For 10 crystals of space group C2/m, the minimum optical phonon frequency and Poisson's ratio were calculated with EAM using LAMMPS. The values are given below.

```json
[
  {"crystal": "Al3Cu4", "min. optical phonon at Γ (cm⁻¹)": 109, "Poisson's ratio": 0.336},
  {"crystal": "Ta2WMo2", "min. optical phonon at Γ (cm⁻¹)": 91, "Poisson's ratio": 0.315},
  {"crystal": "Ta3AlCo8", "min. optical phonon at Γ (cm⁻¹)": 65, "Poisson's ratio": 0.360},
  {"crystal": "Fe3CoNi2", "min. optical phonon at Γ (cm⁻¹)": 75, "Poisson's ratio": 0.346},
  {"crystal": "Ni3Pd2", "min. optical phonon at Γ (cm⁻¹)": 105, "Poisson's ratio": 0.364},
  {"crystal": "AgAu3Pd4", "min. optical phonon at Γ (cm⁻¹)": 51, "Poisson's ratio": 0.397},
  {"crystal": "FePd", "min. optical phonon at Γ (cm⁻¹)": 98, "Poisson's ratio": 0.364},
  {"crystal": "Fe3Co2Pd5", "min. optical phonon at Γ (cm⁻¹)": 74, "Poisson's ratio": 0.357},
  {"crystal": "Cu6Ag", "min. optical phonon at Γ (cm⁻¹)": 101, "Poisson's ratio": 0.366},
  {"crystal": "CoCuAg2", "min. optical phonon at Γ (cm⁻¹)": 93, "Poisson's ratio": 0.358}
]
```

The lowest minimum optical phonon frequency is obtained for AgAu3Pd4 (51 cm⁻¹) and the highest minimum optical phonon frequency for Al3Cu4 (109 cm⁻¹). No clear relation between Poisson's ratio and minimum optical phonon frequency is seen in this table. Similar Poisson's ratio does not mean similar minimum optical phonon frequency here: Ta3AlCo8 and CoCuAg2 are at 0.360 and 0.358 in Poisson's ratio, but at 65 cm⁻¹ and 93 cm⁻¹ in minimum optical phonon frequency. A mean minimum optical phonon frequency of 101 cm⁻¹ is obtained for the 3 crystals that contain copper, compared with 80 cm⁻¹ for the others.